Here are 13 crystals of two elements, each with its c-axis thermal expansion coefficient at 300 K and estimated Vickers hardness. The numbers come from calculations with PBEsol, run in VASP 6.6.1.

| crystal | structure | c-axis thermal expansion coefficient at 300 K (×10⁻⁶/K) | estimated Vickers hardness (GPa) |
|---|---|---|---|
| Si3Ge | P-4m2 | 3.3 | 8.96 |
| Si2Ge | P3m1 | 3.6 | 8.93 |
| GaSb | R-3m | 7.0 | 4.33 |
| SiSn | P-6m2 | 4.7 | 5.55 |
| Si3Sn | R3m | 3.9 | 6.74 |
| Si3Sn | P-3m1 | 3.3 | 6.27 |
| SiGe | R-3m | 4.8 | 8.51 |
| Si3Ge | P3m1 | 3.2 | 8.85 |
| SiGe3 | P-4m2 | 4.8 | 8.06 |
| Si2Sn | P3m1 | 3.5 | 6.18 |
| SiC | P6_3mc | 2.4 | 28.16 |
| Si7Ge | R3m | 3.0 | 9.16 |
| Si7Ge | P3m1 | 2.7 | 8.98 |

The estimated Vickers hardness spans a range from 4.33 GPa for GaSb to 28.16 GPa for SiC. Look down the table, and a pattern appears. A larger c-axis thermal expansion coefficient at 300 K generally goes with a lower estimated Vickers hardness. Compare SiGe with Si2Sn. The c-axis thermal expansion coefficient at 300 K is 4.8 ×10⁻⁶/K for SiGe and 3.5 ×10⁻⁶/K for Si2Sn. The estimated Vickers hardness is 8.51 GPa for SiGe and 6.18 GPa for Si2Sn. So SiGe has the larger c-axis thermal expansion coefficient at 300 K but the higher estimated Vickers hardness. Si2Ge and Si3Sn (P-3m1) likewise do not fit. The c-axis thermal expansion coefficient at 300 K of Si2Ge (3.6 ×10⁻⁶/K) is larger than that of Si3Sn (P-3m1) (3.3 ×10⁻⁶/K). The estimated Vickers hardness of Si2Ge (8.93 GPa) is nevertheless higher than that of Si3Sn (P-3m1) (6.27 GPa).